We look at 18 crystals of space group P4/mmm that contain fluorine. Their elastic constant C44, elastic constant C13 and density were calculated with PET-MAD-S 1.6. The code was UPET.

```json
[
  {"crystal": "ScH2F", "C44 (GPa)": 16, "C13 (GPa)": 7.42, "density (g/cm³)": 1.79},
  {"crystal": "YH2F", "C44 (GPa)": 8, "C13 (GPa)": 6.36, "density (g/cm³)": 2.32},
  {"crystal": "Na2ClF", "C44 (GPa)": 13, "C13 (GPa)": 13.25, "density (g/cm³)": 2.33},
  {"crystal": "K2CaZnF6", "C44 (GPa)": 21, "C13 (GPa)": 31.45, "density (g/cm³)": 3.24},
  {"crystal": "CsRbClF", "C44 (GPa)": 6, "C13 (GPa)": 6.45, "density (g/cm³)": 3.31},
  {"crystal": "BaAlS2F", "C44 (GPa)": 71, "C13 (GPa)": 53.50, "density (g/cm³)": 4.32},
  {"crystal": "AlSnS2F", "C44 (GPa)": 53, "C13 (GPa)": 36.52, "density (g/cm³)": 4.46},
  {"crystal": "In2BrF", "C44 (GPa)": 1, "C13 (GPa)": 8.88, "density (g/cm³)": 4.57},
  {"crystal": "Cs2NaBiF6", "C44 (GPa)": 16, "C13 (GPa)": 15.28, "density (g/cm³)": 5.15},
  {"crystal": "CuGePF", "C44 (GPa)": 30, "C13 (GPa)": 58.55, "density (g/cm³)": 5.20},
  {"crystal": "CsAgF2", "C44 (GPa)": 5, "C13 (GPa)": 22.56, "density (g/cm³)": 5.45},
  {"crystal": "CaPbF4", "C44 (GPa)": 25, "C13 (GPa)": 53.20, "density (g/cm³)": 5.80},
  {"crystal": "RbWP2F", "C44 (GPa)": 50, "C13 (GPa)": 59.05, "density (g/cm³)": 5.88},
  {"crystal": "AlPbS2F", "C44 (GPa)": 58, "C13 (GPa)": 41.31, "density (g/cm³)": 6.00},
  {"crystal": "RbWAs2F", "C44 (GPa)": 49, "C13 (GPa)": 50.34, "density (g/cm³)": 6.79},
  {"crystal": "KWN2F", "C44 (GPa)": 76, "C13 (GPa)": 32.89, "density (g/cm³)": 6.80},
  {"crystal": "RbWN2F", "C44 (GPa)": 88, "C13 (GPa)": 38.42, "density (g/cm³)": 7.75},
  {"crystal": "CsWN2F", "C44 (GPa)": 92, "C13 (GPa)": 39.16, "density (g/cm³)": 8.41}
]
```

Sort the crystals by density. The elastic constant C44 then mostly rises along the list. So a higher density tends to go with a higher elastic constant C44. CsAgF2 and K2CaZnF6 are one exception. The density of CsAgF2 is higher (5.45 g/cm³ against 3.24 g/cm³). But its elastic constant C44 is lower (5 GPa against 21 GPa).